## Results for crystals of three elements: band gap and effective hole mass

We calculated the band gap and effective hole mass of 8 crystals of three elements with LDA, using Quantum ESPRESSO. The results are collected in the table. We did not relax the structures again. They had been relaxed earlier with PBEsol. The mean atomic mass in the table was taken from the formula, not calculated.

| crystal | structure | band gap (eV) | hole mass (mₑ) | mean atomic mass (u) |
|---|---|---|---|---|
| Hf2SiN4 | Cc | 2.221 | 2.462 | 63.01 |
| Rb3Sb2Cl9 | P321 | 2.207 | 0.816 | 58.50 |
| KLaSe2 | R-3m | 2.113 | 0.586 | 83.99 |
| RbLaSe2 | R-3m | 2.104 | 0.584 | 95.58 |
| Ga3BP4 | P-43m | 1.123 | 0.320 | 42.98 |
| HfSiC2 | P6_3mc | 1.014 | 0.384 | 57.65 |
| CdSnSe2 | R3m | 0.467 | 0.694 | 97.27 |
| GaB3P4 | P-43m | 0.325 | 0.241 | 28.26 |

- The effective hole mass was largest for Hf2SiN4 (2.462 mₑ) and smallest for GaB3P4 (0.241 mₑ).
- As a tendency, a larger effective hole mass went with a larger band gap in this table.
- CdSnSe2 and RbLaSe2 went against the tendency. The effective hole mass was larger for CdSnSe2 (0.694 mₑ) than for RbLaSe2 (0.584 mₑ), while the band gap of CdSnSe2 (0.467 eV) was smaller than that of RbLaSe2 (2.104 eV).